## Overview of shear modulus, transverse speed of sound and elastic constant C12 in crystals that contain indium

The shear modulus, transverse speed of sound and elastic constant C12 shown here for 18 crystals that contain indium come from PBEsol calculations run in VASP 6.6.1. Whether every crystal listed here can actually be made is not settled by these calculations. Some are known only on paper.

```
crystal	structure	shear modulus (GPa)	transverse speed of sound (km/s)	C12 (GPa)
Sc2GaInO6	P-3m1	44.2	2.96	210.12
GaInAg2S4	I-4	18.7	1.95	60.49
In4SbAsP2	P-4m2	26.0	2.22	29.34
Al3In2As3P2	R3m	35.5	2.93	46.33
In4GeP2Te	I-42m	24.2	2.15	42.66
PaInRu2	Heusler	27.9	1.49	175.04
InAu2	I4/mmm	19.0	1.12	99.16
Ga3InN4	P-4m2	87.5	3.70	58.21
In2AgAsSe2	I-4m2	17.3	1.74	32.30
In2SiF6	Fm-3m	4.1	0.98	21.19
Y3InC	Pm-3m	67.4	3.45	35.13
ScInCu2O4	P-3m1	41.6	2.74	74.98
In3As2P	I-4m2	27.9	2.29	28.03
In2Ni	antifluorite	40.2	2.20	62.85
TmInAg2	Heusler	19.6	1.39	73.84
InCuSe2	I-42d	22.5	1.97	53.99
Ga3In2N5	R3m	73.5	3.36	102.50
In4Pt	Im-3m	31.9	1.91	52.15
```

The highest shear modulus in the table belongs to Ga3InN4 (87.5 GPa), the lowest to In2SiF6 (4.1 GPa). Where the transverse speed of sound is higher, the shear modulus tends to be higher too. Against the tendency, InCuSe2 has a higher transverse speed of sound than PaInRu2 (1.97 km/s against 1.49 km/s) and still a shear modulus that is lower, 22.5 GPa against 27.9 GPa. A mean shear modulus of 56.0 GPa is found for the 4 crystals that contain gallium, against 28.9 GPa for the others.